The values of maximum atomic spin moment and gap between filled and empty levels below were calculated, not measured. They cover 8 point defects in crystals that contain oxygen and were obtained with PBE+U in SIESTA. The crystal structures were relaxed beforehand with PBE.

```
crystal    crystal structure                            defect  max. spin moment of an atom (μB)  gap between filled and empty levels (eV)
AlFeBi2O6                 R3        Cd-doped, cell of 30 atoms                               4.1                                       0.0
Mn3Zn2O8              P6_3mc        Al-doped, cell of 26 atoms                               3.3                                       0.0
GeSnO4                  Cmmm        Cr-doped, cell of 24 atoms                               2.2                                       0.5
Cu2O                   Pn-3m        Co-doped, cell of 24 atoms                               2.1                                       0.1
MgNiO2                  R-3m       O vacancy, cell of 27 atoms                               1.7                                       0.5
MgGa2O4               spinel        Cu-doped, cell of 28 atoms                               0.6                                       0.0
ScInCu2O4               P2/m  O interstitial, cell of 33 atoms                               0.4                                       0.6
SrTiO3      cubic perovskite  H interstitial, cell of 41 atoms                               0.4                                       0.8
```

Sorting by the maximum atomic spin moment roughly sorts the crystals by the gap between filled and empty levels in reverse. Cr-doped GeSnO4 and Cu-doped MgGa2O4 go against the tendency. The maximum atomic spin moment is larger for Cr-doped GeSnO4, at 2.2 μB against 0.6 μB. Its gap between filled and empty levels is still larger, at 0.5 eV against 0.0 eV.